This table covers 16 crystals that contain titanium. For each crystal it gives minimum direct gap and volume per atom. The values come from PBE calculations run in VASP 6.6.1.

\begin{tabular}{lrrr}
\hline
crystal & structure & minimum direct gap (eV) & volume per atom (Å³) \\
\hline
Ba3Ti2SnO9 & Cmmm & 2.316 & 13.6 \\
ZrTiSi2O8 & I-4m2 & 2.566 & 10.6 \\
HfTi2Pb3O9 & Pmm2 & 2.321 & 13.9 \\
ZrTiPd2Sn2 & P-4m2 & 0.474 & 20.9 \\
TiAl2PbO6 & I-42m & 1.450 & 10.4 \\
TiGeO4 & P6\_3mc & 4.256 & 23.1 \\
HfTiAlCuO6 & R3 & 1.082 & 10.6 \\
BaSc2TiO6 & R32 & 2.228 & 13.6 \\
TiO2 & P6\_3/mmc & 3.245 & 24.7 \\
Ti2N2O & I4/mmm & 1.017 & 14.3 \\
ZrHfTi2O8 & P-4m2 & 2.368 & 10.8 \\
Ba2SrHfTi2O9 & Cmmm & 2.206 & 13.4 \\
BaMgTi2O6 & Pmm2 & 3.017 & 14.3 \\
Zr2TiSiO8 & Cmm2 & 2.152 & 11.1 \\
TiPb3F10 & Pmmm & 1.996 & 14.1 \\
NaLaZrTiO6 & P2/m & 2.354 & 12.9 \\
\hline
\end{tabular}

The volume per atom is largest for TiO2 (24.7 Å³) and smallest for TiAl2PbO6 (10.4 Å³). Knowing the minimum direct gap of a crystal in this table says little about its volume per atom.

The results say nothing about whether every crystal can be made. Some of these crystals exist only on paper.